Mean nearest-neighbour distance and Debye temperature of crystals that contain ruthenium

Calculations with SevenNet-0, run in SevenNet 0.13.0, gave the mean nearest-neighbour distance and Debye temperature of 10 crystals that contain ruthenium, which are listed in the table.

\begin{tabular}{lrr}
\hline
crystal & mean nearest-neighbour distance (Å) & elastic Debye temperature (K) \\
\hline
HfRu (CsCl type) & 2.812 & 186.37 \\
Pt2Ru2Si3Ge (Pm) & 2.455 & 245.63 \\
Al2CoPtRu2 (P4mm) & 2.512 & 287.12 \\
CoRu4Mo3 (C2) & 2.489 & 298.42 \\
Fe2Ru (Fmmm) & 2.395 & 335.13 \\
TiRu (CsCl type) & 2.672 & 339.10 \\
Al4CoAgRu2 (R-3m) & 2.491 & 364.18 \\
Ta2IrRuO8 (Cmmm) & 2.009 & 386.49 \\
Ba2TiRuO6 (P4/mmm) & 2.178 & 475.97 \\
ZrTi2RuO8 (Immm) & 1.993 & 556.70 \\
\hline
\end{tabular}

On the whole, the mean nearest-neighbour distance was smaller where the Debye temperature was higher, although the tendency was not strict. Against this tendency, TiRu had a higher Debye temperature than Pt2Ru2Si3Ge (339.10 K against 245.63 K) but a mean nearest-neighbour distance that was larger (2.672 Å against 2.455 Å). Among the crystals in the table, 3 contain oxygen. Their mean Debye temperature came to 473.05 K, while the remaining crystals averaged 293.71 K. The Debye temperature ranged from 186.37 K for HfRu to 556.70 K for ZrTi2RuO8, so these two crystals had the lowest and the highest Debye temperature in the set.